# Calculated minimum optical phonon frequency and shear modulus of crystals that contain silver

We begin with a table of 6 crystals that contain silver and their minimum optical phonon frequency and shear modulus. The values come from calculations with PET-OMAD-S+D3(BJ), carried out in UPET.

| crystal | structure | min. optical phonon at Γ (cm⁻¹) | shear modulus (GPa) |
|---|---|---|---|
| AlAgSi2N4 | I-4 | 121.5 | 94.12 |
| InAgW2O8 | P2 | 74.9 | 43.98 |
| Li5AgCl6 | C2/m | 57.5 | 22.25 |
| YAgSe2 | P3m1 | 70.3 | 14.83 |
| InCd2AgSe4 | I-42m | 30.1 | 13.51 |
| Rb2LuAgI6 | Fm-3m | −40.4 | 5.56 |

Of all the crystals listed, AlAgSi2N4 has the highest shear modulus, at 94.12 GPa. The lowest shear modulus belongs to Rb2LuAgI6, at 5.56 GPa. Crystals with a higher minimum optical phonon frequency tend to have a higher shear modulus as well. The tendency is not without exceptions. Compare YAgSe2 with Li5AgCl6: the minimum optical phonon frequency of YAgSe2, 70.3 cm⁻¹, is higher than the 57.5 cm⁻¹ of Li5AgCl6, and yet the shear modulus of YAgSe2, 14.83 GPa, is lower than that of Li5AgCl6, 22.25 GPa.

The table gives the phonon frequencies of the structure. Negative values here are imaginary frequencies, which indicate that the structure is not stable in this arrangement.